Listed below are 7 crystals of three elements with their Debye temperature, bulk modulus, longitudinal speed of sound and maximum atomic spin moment, as obtained from PBEsol calculations in the unnamed code.

```
crystal   structure  elastic Debye temperature (K)  bulk modulus (GPa)  longitudinal speed of sound (km/s)  max. spin moment of an atom (μB)
VMnB2          Amm2                          912.2               277.6                               9.310                              1.27
Hf3VN4        Pm-3m                          560.5               272.6                               6.417                              1.32
VMn2Si      Heusler                          662.3               251.8                               7.848                              0.48
MnCo5Ni2     I4/mmm                          530.3               213.3                               6.287                              2.45
MnCo5Pd2     I4/mmm                          463.6               201.1                               5.826                              3.11
Mn2Sb2O7      Fd-3m                          554.2               193.7                               7.024                              2.36
NiMoO4         Cmcm                          431.3                74.6                               5.212                              1.52
```

The table shows a tendency for the longitudinal speed of sound to be higher in crystals whose Debye temperature is higher. The tendency does not hold in every case. Compare Hf3VN4 and Mn2Sb2O7: the former has the higher Debye temperature (560.5 K against 554.2 K), but its longitudinal speed of sound is lower (6.417 km/s against 7.024 km/s).